## Surface energy and mean nearest-neighbour distance across a set of films that contain rhodium

The table below lists the surface energy and mean nearest-neighbour distance of 10 films that contain rhodium, all calculated with PBEsol in the unnamed code.

| crystal | crystal structure | film | surface energy (J/m²) | mean nearest-neighbour distance (Å) |
|---|---|---|---|---|
| RhIr3(010) | C2/m | 6.8 Å | 3.3 | 2.58 |
| VRh8(100) | I4/mmm | 8.0 Å | 2.9 | 2.56 |
| Al2RhRu(110) | P4/mmm | 4.2 Å | 2.6 | 2.54 |
| Rh2SiGe(010) | Pmc2_1 | 6.4 Å | 2.4 | 2.32 |
| Pt5Rh(110) | P4/mmm | 3.9 Å | 2.3 | 2.66 |
| ThRh2Si2(100) | I4/mmm | 6.1 Å | 2.1 | 2.50 |
| Al2CuRh(010) | C2/m | 8.6 Å | 1.8 | 2.50 |
| ThRh2(10-10) | P6_3/mmc | 16.2 Å | 1.8 | 2.69 |
| RhGe(001) | P2_13 | 9.7 Å | 1.4 | 2.48 |
| RhSb2(001) | P2_1/c | 9.0 Å | 1.0 | 2.56 |

Sorting the crystals by surface energy does not bring any order into the mean nearest-neighbour distance. The surface energy ranges from 1.0 J/m² for RhSb2(001) to 3.3 J/m² for RhIr3(010).